## Films with (0001) faces: work function, mean nearest-neighbour distance and density of states near the Fermi level

For 15 films with (0001) faces the calculated work function, mean nearest-neighbour distance and density of states near the Fermi level are given below. The calculations used PBE and were run in GPAW 26.7.0.

| crystal | crystal structure | film | work function (eV) | mean nearest-neighbour distance (Å) | DOS within 0.2 eV of the Fermi level (states/eV per atom) |
|---|---|---|---|---|---|
| Rb(0001) | – | 8 Å, Rb at the surface | 2.3 | 4.6749 | 0.8 |
| NbInC2(0001) | – | 9 Å, In at the surface | 3.6 | 2.1555 | 0.2 |
| In(0001) | – | 8 Å, In at the surface | 3.8 | 3.3024 | 0.5 |
| Al(0001) | P6_3/mmc | 7.1 Å | 3.8 | 2.8423 | 0.4 |
| Mg3Cd(0001) | – | 10 Å, Cd at the surface | 3.9 | 3.1374 | 0.5 |
| Mg7Ag2Au3(0001) | – | 13 Å, Ag at the surface | 4.0 | 2.7074 | 0.4 |
| Li3Ga2(0001) | R-3m | 9.2 Å | 4.2 | 2.6167 | 0.5 |
| Al3Pt2(0001) | P-3m1 | 15.7 Å | 4.2 | 2.5548 | 0.2 |
| Ti(0001) | hcp | 4.6 Å | 4.2 | 2.6667 | 2.1 |
| Nb3Te4(0001) | P6_3/m | 9.1 Å | 4.4 | 2.7407 | 1.0 |
| InGe2(0001) | – | 8 Å, Ge at the surface | 4.4 | 3.0652 | 0.7 |
| Ru3Mo2(0001) | – | 11 Å, Mo at the surface | 4.9 | 2.6650 | 1.2 |
| Co2Ru(0001) | CdI2 type | 18.7 Å | 5.0 | 2.5107 | 1.5 |
| PdRu(0001) | – | 9 Å, Pd at the surface | 5.1 | 2.6361 | 1.1 |
| Ni(0001) | hcp | 10.2 Å | 5.1 | 2.4724 | 2.0 |

In most pairs of crystals, the one with the higher density of states near the Fermi level also has the larger work function. Compare Rb(0001) and Al3Pt2(0001): density of states near the Fermi level 0.8 states/eV per atom and 0.2 states/eV per atom, work function 2.3 eV and 4.2 eV. Here the crystal with the higher density of states near the Fermi level has the smaller work function, against the trend. Comparing Ti(0001) with PdRu(0001) gives one more exception. The work function of Ti(0001) is smaller than that of PdRu(0001) (4.2 eV and 5.1 eV), even though Ti(0001) has the higher density of states near the Fermi level (2.1 states/eV per atom and 1.1 states/eV per atom). Taking the 3 crystals that contain ruthenium separately, their mean work function comes to 5.0 eV, while the others average 4.0 eV.